**Crystals that contain boron: band gaps**

This table covers 14 crystals that contain boron. Their band gaps were calculated with PBE using Quantum ESPRESSO 7.5. The crystal structures had been relaxed with rev-vdW-DF2 before these calculations. Only the formula is needed for the mean atomic mass, which is therefore not a result of the calculations.

```
crystal         band gap (eV)  mean atomic mass (u)
AlBAs2 (Pmma)            0.00                    47
AlBP2 (Pmma)             0.00                    25
BN (P-6m2)               4.35                    12
AlBN2 (Pmma)             2.43                    16
AlB3PN3 (Imm2)           1.21                    17
AlBSb2 (Pmma)            0.00                    70
BN (P6_3/mmc)            3.54                    12
B3Sb2N5 (Fmm2)           0.00                    35
B2PN (Pmm2)              1.32                    17
B2AsN (Pmm2)             0.58                    28
AlB2N3 (Amm2)            3.07                    15
BN (Fmm2)                3.43                    12
BN (R3m)                 4.13                    12
Al2B3N5 (Fmm2)           2.57                    16
```

Among the 11 crystals that contain nitrogen, the band gap averages 2.42 eV. The remaining crystals average 0.00 eV. Crystals with a higher mean atomic mass tend to have a smaller band gap. Compared with AlBP2, B2AsN has a higher mean atomic mass, 28 u against 25 u. Even so, its band gap of 0.58 eV is larger than that of AlBP2, 0.00 eV.